For 12 point defects in crystals that contain selenium, we calculated change in volume per atom, distance to the site's neighbours and maximum gap near the Fermi level with r2SCAN+rVV10, using VASP 6.6.1. The results are given in the following table.

```
crystal     crystal structure                                                                defect  change in volume (%)  mean distance to neighbours (Å)  max. gap near the Fermi level (eV)
MgZnSe2                  P3m1                                                                25% Ga                   0.6                             2.56                               1.581
SbSeI                    Pnma                                            Br-doped, cell of 24 atoms                   1.3                             2.98                               1.315
GaSe                      R3m                    12.5% Br, −1.5% biaxial strain in the (0001) plane                   0.0                             2.72                               0.848
GeSe                     Pnma                                            Br-doped, cell of 32 atoms                  -1.5                             2.91                               0.780
HfSe2               CdI2 type  Br-doped, −0.5% biaxial strain in the (0001) plane, cell of 27 atoms                   0.4                             2.80                               0.741
WSe2                 P6_3/mmc                                            Hf-doped, cell of 24 atoms                   1.6                             2.61                               0.687
Ge4TeSeS2                  Pm                                                                 25% N                  -4.2                             1.92                               0.660
Ge8Se7S                    Pm                                                              12.5% Ga                  -1.6                             2.56                               0.608
ZrSe2               CdI2 type                                            Al-doped, cell of 27 atoms                  -2.1                             2.59                               0.598
PbSe                rock salt                                                                 25% I                   7.6                             3.22                               0.558
GeSnSe2                Pmn2_1                                                              12.5% Al                  -2.3                             2.49                               0.436
Ge2Sn2Se3S                 Pm                                                              8.33% As                  -1.6                             2.64                               0.408
```

- The distance to the site's neighbours and the change in volume per atom tend to rise together: a larger distance to the site's neighbours usually comes with a larger change in volume per atom.
- An exception is found in Br-doped GeSe and Hf-doped WSe2. The distance to the site's neighbours is 2.91 Å for Br-doped GeSe and 2.61 Å for Hf-doped WSe2, so Br-doped GeSe has the larger distance to the site's neighbours, while its change in volume per atom, -1.5 %, is smaller than that of Hf-doped WSe2, 1.6 %.
- Crystals that contain germanium, of which there are 5, show a mean change in volume per atom of -2.2 %, while the other crystals average 1.3 %.